# Calculated ionisation energy and band gap of films that contain carbon

Calculations with PBEsol in SIESTA provide the ionisation energy and band gap of 7 films that contain carbon, which are set out in the table below. Structural relaxation had been performed earlier with r2SCAN, and the resulting crystal structures were used as they were.

```
crystal          crystal structure             film  ionisation energy (eV)  band gap (eV)
SiC(11-20)                wurtzite  7.7 Å, H-capped                     5.1            2.9
CO2(100)                  P4_12_12            4.0 Å                     8.0            4.7
LaBC(100)                     I4mm            9.9 Å                     2.1            0.4
BaMgC2O6(11-20)               R-3m            7.5 Å                     6.0            3.9
Si3C(11-20)                   P3m1            8.4 Å                     4.6            0.2
Al2CO(11-20)                 P-6m2            3.5 Å                     5.5            2.3
SnC(110)               zinc blende  5.3 Å, H-capped                     4.7            2.3
```

The highest ionisation energy in the table is found for CO2(100), namely 8.0 eV, and the lowest for LaBC(100), namely 2.1 eV. The ionisation energy and the band gap broadly move together in this set, so that crystals with a higher ionisation energy mostly show a larger band gap as well.

The comparison between Si3C(11-20) and LaBC(100) does not fit this picture. The ionisation energy of Si3C(11-20) is 4.6 eV, higher than the 2.1 eV of LaBC(100), but the band gap of Si3C(11-20) is smaller, at 0.2 eV compared with 0.4 eV. Averaging the ionisation energy separately gives 6.5 eV for the 3 crystals that contain oxygen and 4.1 eV for the rest of the table.